The 9 crystals of space group Pm-3m in the following table were each treated with PBEsol in Quantum ESPRESSO 7.5, and the table shows the calculated band gap, Debye temperature and bulk modulus.

```
crystal   band gap (eV)  elastic Debye temperature (K)  bulk modulus (GPa)
Na4ICl3             4.4                            243                  22
Li4I3Cl             4.1                            230                  24
Li4H3I              3.4                            398                  26
SrPb3Se4            0.3                            208                  51
KNa3Br4             3.9                            200                  20
HfTi3N4             0.0                            754                 294
YRh3B               0.0                            438                 203
Ba4SeS3             2.0                            242                  45
Ba4SeO3             1.8                            273                  58
```

If the crystals are compared in pairs, the one with the larger band gap usually has the lower bulk modulus. Na4ICl3 and KNa3Br4 go against this tendency. The band gap is larger for Na4ICl3 (4.4 eV) than for KNa3Br4 (3.9 eV), whereas the bulk modulus of Na4ICl3, 22 GPa, is higher than that of KNa3Br4, 20 GPa. The mean band gap is 4.0 eV among the 3 crystals that contain iodine and 1.3 eV among the remainder. With PBEsol, calculated band gaps generally come out smaller than those measured.